## Crystals of space group P-4m2, calculated volume per atom, Grüneisen parameter and entropy at 298 K

The volume per atom, Grüneisen parameter and entropy at 298 K given here for 8 crystals of space group P-4m2 were calculated, with PBEsol as the method and VASP as the code. The calculations do not establish that all of these crystals can be made, and a few of them exist only on paper.

| crystal | volume per atom (Å³) | Grüneisen parameter at 300 K | entropy at 298 K (J/(K·mol of atoms)) |
|---|---|---|---|
| ZnCd2HgSe4 | 26.9 | 0.47 | 43.22 |
| LuYPt2Sb2 | 22.8 | 1.81 | 39.28 |
| YScPt2Sb2 | 22.1 | 1.79 | 36.51 |
| Hf2Ni2GeSn | 17.2 | 1.56 | 31.86 |
| Li2MgZnAs2 | 18.2 | 1.27 | 28.39 |
| GaIn3N4 | 14.4 | 0.79 | 21.42 |
| AlBP2 | 15.7 | 0.60 | 16.27 |
| B2AsN | 9.5 | 1.19 | 11.02 |

ZnCd2HgSe4 has the largest volume per atom in the table, 26.9 Å³, and B2AsN the smallest, 9.5 Å³. As a rule, the volume per atom tends to be larger where the entropy at 298 K is higher. Against the tendency, the volume per atom of Hf2Ni2GeSn is smaller than that of Li2MgZnAs2 (17.2 Å³ against 18.2 Å³), even though Hf2Ni2GeSn has the higher entropy at 298 K (31.86 J/(K·mol of atoms) against 28.39 J/(K·mol of atoms)).